# Calculated Poisson's ratio, longitudinal speed of sound, bulk modulus and density of crystals of space group P4mm

The table below gives the Poisson's ratio, longitudinal speed of sound, bulk modulus and density for 12 crystals of space group P4mm, all of them calculated with PET-OMat-S in UPET.

| crystal | Poisson's ratio | longitudinal speed of sound (km/s) | bulk modulus (GPa) | density (g/cm³) |
|---|---|---|---|---|
| NaYInAg | 0.247 | 2.522 | 19.1 | 5.448 |
| MnFe2Ni5Pd4 | 0.234 | 4.898 | 123.5 | 9.586 |
| AlGaNiPd | 0.358 | 5.031 | 143.7 | 8.053 |
| FeCo2Ni | 0.291 | 5.576 | 165.0 | 8.746 |
| AlCoCuPt | 0.347 | 4.670 | 165.8 | 11.061 |
| TiCoCuRu | 0.315 | 5.548 | 170.5 | 8.665 |
| WMoSi2Ge2 | 0.194 | 6.326 | 181.7 | 9.191 |
| CoNi4Pd2Pt | 0.316 | 4.995 | 184.4 | 11.523 |
| Ta2SeSN2 | 0.322 | 5.270 | 184.5 | 10.234 |
| AlGaCu2Rh2Ru2 | 0.330 | 5.399 | 188.9 | 9.793 |
| ScAl2GaN4 | 0.206 | 9.277 | 210.3 | 4.825 |
| Nb2CrMoN2 | 0.287 | 7.380 | 273.1 | 8.341 |

In this set, the longitudinal speed of sound is highest for ScAl2GaN4 and lowest for NaYInAg, at 9.277 km/s and 2.522 km/s respectively. I observe a general tendency for the bulk modulus to be higher in crystals whose longitudinal speed of sound is higher, with some exceptions. I find a departure from this tendency in FeCo2Ni and CoNi4Pd2Pt. The longitudinal speed of sound is 5.576 km/s for FeCo2Ni and 4.995 km/s for CoNi4Pd2Pt, so it is higher for FeCo2Ni, yet the bulk modulus of FeCo2Ni, 165.0 GPa, is lower than the 184.4 GPa of CoNi4Pd2Pt. Averaged over the 3 crystals that contain nitrogen, the longitudinal speed of sound is 7.309 km/s. For the other crystals the mean is 4.996 km/s.